For 10 crystals that contain tin, the effective hole mass, mean nearest-neighbour distance, density and effective electron mass below were computed with LDA using VASP.

| crystal | structure | hole mass (mₑ) | mean nearest-neighbour distance (Å) | density (g/cm³) | electron mass (mₑ) |
|---|---|---|---|---|---|
| HfGeSn2O8 | P-1 | 1.5 | 1.954 | 7.6 | 0.29 |
| HfGeSn2O8 | Cmm2 | 1.5 | 1.957 | 7.6 | 0.29 |
| Ca4Hf3SnO12 | P-1 | 1.0 | 2.102 | 6.9 | 0.53 |
| Ba3Sn2As4 | P2_1/c | 1.1 | 2.822 | 5.6 | 0.54 |
| Ti3SnO8 | C2/m | 2.2 | 1.944 | 5.1 | 0.72 |
| Sn5Se2S8 | P-3m1 | 0.5 | 2.588 | 5.0 | 0.34 |
| Sn5Se2S8 | P3m1 | 0.6 | 2.587 | 5.0 | 0.33 |
| Si7Ge8Sn | F-43m | 0.1 | 2.396 | 4.3 | 0.27 |
| Si3SnO8 | R3m | 2.1 | 1.626 | 2.4 | 0.78 |
| Ti3SnO8 | P3m1 | 1.3 | 1.797 | 2.2 | 1.29 |

Ba3Sn2As4 has the largest mean nearest-neighbour distance in the table, 2.822 Å, and Si3SnO8 the smallest, 1.626 Å. Crystals with a larger effective hole mass mostly have a smaller mean nearest-neighbour distance. The trend fails for Ba3Sn2As4 against Si7Ge8Sn. With the larger effective hole mass (1.1 mₑ against 0.1 mₑ), Ba3Sn2As4 has the larger mean nearest-neighbour distance (2.822 Å against 2.396 Å).